### Results for crystals of space group I4/mmm: lattice parameter c, maximum zone-centre phonon frequency without LO shift and minimum optical phonon frequency

The lattice parameter c, maximum zone-centre phonon frequency without LO shift and minimum optical phonon frequency in the following table are calculated values. They were obtained with HSEsol in the unnamed plane-wave code for 6 crystals of space group I4/mmm.

| crystal | c (Å) | max. phonon at Γ, no LO shift (cm⁻¹) | min. optical phonon at Γ (cm⁻¹) |
|---|---|---|---|
| RuMo2 | 9.1970 | 299 | −46 |
| Ta2Ru | 9.7355 | 217 | 159 |
| Nb2Ru | 9.6070 | 282 | 162 |
| V2In | 9.3404 | 330 | 170 |
| V2Ga | 8.4138 | 311 | 217 |
| V2Al | 8.6418 | 363 | 291 |

The minimum optical phonon frequency and the maximum zone-centre phonon frequency without LO shift tend to move together in this table, although not every pair of crystals follows the pattern. Ta2Ru and RuMo2 go against this tendency. The minimum optical phonon frequency is 159 cm⁻¹ for Ta2Ru and −46 cm⁻¹ for RuMo2, so it is higher for Ta2Ru, but the maximum zone-centre phonon frequency without LO shift of Ta2Ru is lower: 217 cm⁻¹ compared with 299 cm⁻¹. The table writes imaginary phonon frequencies as negative numbers. Any such entry tells us that this form of the structure is not stable.